# Bulk modulus, longitudinal speed of sound, transverse speed of sound and elastic constant C13 for crystals that contain aluminium

UPET was used with PET-OMat-S to calculate the bulk modulus, longitudinal speed of sound, transverse speed of sound and elastic constant C13 of the 13 crystals that contain aluminium tabulated below.

```
crystal,structure,bulk modulus (GPa),longitudinal speed of sound (km/s),transverse speed of sound (km/s),C13 (GPa)
Al2Cu2Ag,R-3m,111,4.9,2.4,70.79
Al6GaSb2As5,R3m,59,5.2,3.0,29.65
Al2CuAg,R3m,101,5.2,2.7,65.35
Al2Ga3As4P,R3m,65,5.3,3.1,30.63
VAlCoCu,P4mm,154,6.0,3.1,142.69
Al3Rh,R-3m,104,6.0,3.3,70.55
AlCoNi2,R-3m,168,6.1,3.2,94.07
Cr2AlN,P6_3/mmc,117,6.1,3.5,150.45
Al5Ni3Cu2,P4/mmm,141,6.1,3.2,122.16
NbAlCo2,P4/mmm,185,6.2,3.3,142.46
Y3AlInN5,R3m,162,6.5,3.5,83.86
InAlN2,R-3m,189,7.3,4.2,69.47
ScAlGaN3,I4mm,210,8.9,5.3,156.93
```

The values of bulk modulus span from 59 GPa (Al6GaSb2As5) up to 210 GPa (ScAlGaN3). There is a broad tendency for a higher longitudinal speed of sound to go with a higher bulk modulus. One counter-example is Al2Ga3As4P, whose longitudinal speed of sound of 5.3 km/s is higher than the 4.9 km/s of Al2Cu2Ag. Even so, its bulk modulus is lower, at 65 GPa compared with 111 GPa. The 4 crystals that contain nitrogen have a mean bulk modulus of 170 GPa. For the remaining entries the mean is 121 GPa. Although their longitudinal speed of sound is almost identical, 6.0 km/s for Al3Rh and 6.1 km/s for AlCoNi2, the two differ markedly in bulk modulus: 104 GPa against 168 GPa.

The calculations say nothing about whether all of these crystals can be made. Some have only ever been proposed in theory.